Table of minimum direct gaps for crystals that contain zirconium

Calculated minimum direct gaps for 15 crystals that contain zirconium. Method: SCAN. Code: VASP 6.6.1. Before these runs, all structures were relaxed with r2SCAN. Mean atomic mass here is a formula value, not an output of the runs.

| crystal | structure | mean atomic mass (u) | minimum direct gap (eV) |
|---|---|---|---|
| ZrHf3O8 | P1 | 63 | 4.84 |
| ZrSiO4 | Pmma | 31 | 4.63 |
| ZrO2 | Pca2_1 | 41 | 4.50 |
| BaSrZr2O6 | Pmm2 | 50 | 4.07 |
| Ca2ZrHfO6 | Fm-3m | 45 | 4.03 |
| BaZrO3 | I4/m | 55 | 3.82 |
| ZrTiO4 | P-4m2 | 34 | 2.85 |
| ZrHfTi2O8 | Amm2 | 41 | 2.78 |
| ZrTi3O8 | C222 | 30 | 2.61 |
| ZrTi3O8 | P2/m | 30 | 2.35 |
| ZrTiPb2O6 | P4/mmm | 65 | 2.04 |
| Zr3TiS8 | Pmm2 | 48 | 1.39 |
| ZrHfS4 | I-4m2 | 66 | 1.27 |
| ZrSi2C3 | I-4m2 | 31 | 0.54 |
| ZrSeS | Imma | 67 | 0.36 |

- Sorting by mean atomic mass says little about minimum direct gap here.
- Largest value of minimum direct gap is for ZrHf3O8 (4.84 eV). Smallest is for ZrSeS (0.36 eV).
- Average minimum direct gap: 3.50 eV over the 11 crystals that contain oxygen, 0.89 eV over all others.

These calculations do not show whether all of these crystals can be made. Some exist only on paper.